Change in volume per atom and distance to the site's neighbours of point defects in crystals that contain platinum

Calculated change in volume per atom and distance to the site's neighbours are given for 11 point defects in crystals that contain platinum. The calculations were done with PET-OMat-S+D3(BJ) in UPET 0.3.1.

```
crystal     crystal structure                      defect  change in volume (%)  mean distance to neighbours (Å)
Hf2AlPt2Sb              I-42d   Y-doped, cell of 24 atoms                 1.512                             3.00
YPtSb            half-Heusler  Sn-doped, cell of 24 atoms                 0.066                             2.82
PtI2                      P-1  Au-doped, cell of 36 atoms                 0.426                             2.76
PtSnS                   P2_13                     12.5% I                 3.617                             2.71
ZrPtS4                   P3m1  Bi-doped, cell of 24 atoms                 0.596                             2.70
PtSn3SeS7                 R3m  As-doped, cell of 48 atoms                 0.177                             2.69
TiPtSn           half-Heusler  Ta-doped, cell of 24 atoms                 0.200                             2.66
Pt3SnSe2S6               P3m1  Sb-doped, cell of 36 atoms                −0.035                             2.61
Ti2PdPtSi2             Pmn2_1  Al-doped, cell of 24 atoms                 0.748                             2.60
Ti2Pt2SiGe              P-4m2  Au-doped, cell of 48 atoms                 0.274                             2.59
KPt2S3                   R-3m   P-doped, cell of 24 atoms                 0.533                             2.32
```

Between distance to the site's neighbours and change in volume per atom, no clear connection appears in this table. Nearly equal distance to the site's neighbours does not mean equal change in volume per atom here. PtSnS with 12.5% I has 2.71 Å and 3.617 %. As-doped PtSn3SeS7 has 2.69 Å and 0.177 %. Of all entries, the change in volume per atom of PtSnS with 12.5% I is largest (3.617 %). That of Sb-doped Pt3SnSe2S6 is smallest (−0.035 %).